This table holds 7 crystals of two elements. Each row gives the volume per atom, elastic constant C44 and bulk modulus, calculated with SevenNet-l3i5 in SevenNet 0.13.0.

| crystal | structure | volume per atom (Å³) | C44 (GPa) | bulk modulus (GPa) |
|---|---|---|---|---|
| TaC | rock salt | 11.2 | 113.09 | 326 |
| VIr3 | Cu3Au type | 14.2 | 204.94 | 319 |
| AlNi7 | I4/mmm | 11.0 | 110.96 | 194 |
| NbZn2 | cubic Laves | 15.1 | 51.23 | 147 |
| Zr5Se4 | I4/m | 22.8 | 35.87 | 69 |
| MgZn13 | Fm-3c | 16.4 | 8.66 | 68 |
| Mg4N | Pm-3m | 16.6 | 29.66 | 67 |

- The volume per atom ranges from 11.0 Å³ for AlNi7 to 22.8 Å³ for Zr5Se4.
- The table shows a trend. The volume per atom is usually smaller in crystals whose bulk modulus is higher.
- AlNi7 has a bulk modulus of 194 GPa and a volume per atom of 11.0 Å³. TaC has a higher bulk modulus, 326 GPa. Its volume per atom, 11.2 Å³, is nonetheless larger. This pair goes against the trend.
- Zr5Se4 and MgZn13 match closely in bulk modulus, at 69 GPa and 68 GPa. In volume per atom they differ clearly, with 22.8 Å³ and 16.4 Å³.